## Crystals that contain barium: volume per atom and density

The table lists the volume per atom and density of 10 crystals that contain barium, calculated with PBEsol+D3(BJ) in VASP. The mean atomic mass column reflects the formula of each crystal, not a computed value.

```
crystal                    mean atomic mass (u)  volume per atom (Å³)  density (g/cm³)
BaZrO3 (cubic perovskite)                 55.31                 14.45              6.4
BaTiO3 (R3m)                              46.64                 12.50              6.2
Ba2IBrF2 (P4mm)                           86.58                 25.70              5.6
BaTiO3 (P1)                               46.64                 12.49              6.2
BaPb3 (Cu3Au type)                       189.73                 30.14             10.5
BaTiO3 (cubic perovskite)                 46.64                 12.39              6.3
BaZn (CsCl type)                         101.36                 30.30              5.6
BaTiO3 (Amm2)                             46.64                 12.50              6.2
BaS (rock salt)                           84.70                 31.10              4.5
BaTiO3 (P4mm)                             46.64                 12.47              6.2
```

- The volume per atom and the mean atomic mass mostly increase together across the table.
- BaS and BaPb3 go the other way. BaS has the larger volume per atom, 31.10 Å³ against 30.14 Å³, and still its mean atomic mass is lower, 84.70 u against 189.73 u.
- With a volume per atom of 30.14 Å³ for BaPb3 and 30.30 Å³ for BaZn, the two match closely, yet their mean atomic masses differ clearly: 189.73 u against 101.36 u.